The table covers 14 point defects in crystals that contain aluminium. Each row gives the density of states near the Fermi level and change in volume per atom as calculated with r2SCAN in VASP 6.6.1.

<table>
<tr><th>crystal</th><th>crystal structure</th><th>defect</th><th>DOS within 0.4 eV of the Fermi level (states/eV per atom)</th><th>change in volume (%)</th></tr>
<tr><td>AlCu</td><td>NiAs type</td><td>5.56% Au</td><td>0.21</td><td>1.579</td></tr>
<tr><td>ZrAl3</td><td>I4/mmm</td><td>10% Hf</td><td>0.26</td><td>-0.223</td></tr>
<tr><td>NbAl6W</td><td>P4/mmm</td><td>8.33% Zn</td><td>0.28</td><td>-0.556</td></tr>
<tr><td>Al2RhRu</td><td>P4/mmm</td><td>12.5% Au</td><td>0.28</td><td>0.864</td></tr>
<tr><td>AlAg</td><td>Pm</td><td>Si-doped, cell of 32 atoms</td><td>0.29</td><td>-0.188</td></tr>
<tr><td>Al3Cu3Ag</td><td>R3m</td><td>16.7% Sn</td><td>0.30</td><td>6.811</td></tr>
<tr><td>ScAl3</td><td>Cu3Au type</td><td>12.5% Ti</td><td>0.30</td><td>-1.301</td></tr>
<tr><td>Al5Ni2</td><td>P6_3/mmc</td><td>Ag-doped, cell of 28 atoms</td><td>0.31</td><td>3.329</td></tr>
<tr><td>TiAl3</td><td>I4/mmm</td><td>8.33% In</td><td>0.36</td><td>3.047</td></tr>
<tr><td>BaAl9Fe2</td><td>P6/mmm</td><td>16.7% Au</td><td>0.41</td><td>2.065</td></tr>
<tr><td>AlNi</td><td>CsCl type</td><td>25% Ga</td><td>0.44</td><td>0.377</td></tr>
<tr><td>SrAl2</td><td>cubic Laves</td><td>25% Ba</td><td>0.48</td><td>2.057</td></tr>
<tr><td>Cr2AlC</td><td>P6_3/mmc</td><td>6.25% V</td><td>0.77</td><td>0.494</td></tr>
<tr><td>Nb3Al</td><td>Pm-3n</td><td>Ta-doped, cell of 32 atoms</td><td>1.17</td><td>0.060</td></tr>
</table>

The extremes of the density of states near the Fermi level are Ta-doped Nb3Al at 1.17 states/eV per atom and AlCu with 5.56% Au at 0.21 states/eV per atom. For this set, knowing the change in volume per atom tells you little about the density of states near the Fermi level.